### Tabulated formation energy and band gap for crystals of space group I4mm

For 13 crystals of space group I4mm, the formation energy and band gap were computed with CP2K using LDA. The values are collected in the table below.

| crystal | formation energy (eV/atom) | band gap (eV) |
|---|---|---|
| CaLaScO4 | -2.99 | 2.02 |
| Mg4SnTe2S3 | -0.95 | 0.00 |
| MgSn2PbO4 | -1.58 | 1.58 |
| LaGa3Cu | -0.59 | 0.00 |
| MoSiGe | -0.32 | 0.00 |
| ZrTiGe2O6 | -2.48 | 1.41 |
| CdSnO2 | -1.28 | 0.72 |
| InCuBi | 0.20 | 0.00 |
| TiSnPb2O6 | -2.06 | 2.33 |
| YScBN3 | -1.07 | 0.00 |
| YScInN3 | -1.47 | 0.48 |
| Cd4SnTe2S3 | -0.40 | 0.00 |
| TiCoNiSi6 | -0.42 | 0.00 |

Within this set, InCuBi shows the highest formation energy and CaLaScO4 the lowest. A larger band gap generally goes along with a lower formation energy in this table.

Counter to this trend, the band gap of MgSn2PbO4 (1.58 eV) is larger than that of ZrTiGe2O6 (1.41 eV), and yet the formation energy of MgSn2PbO4 (-1.58 eV/atom) is higher than that of ZrTiGe2O6 (-2.48 eV/atom). Averaged over the 5 crystals that contain oxygen, the formation energy is -2.08 eV/atom, whereas the others average -0.63 eV/atom. Calculations with LDA tend to give band gaps smaller than the measured ones.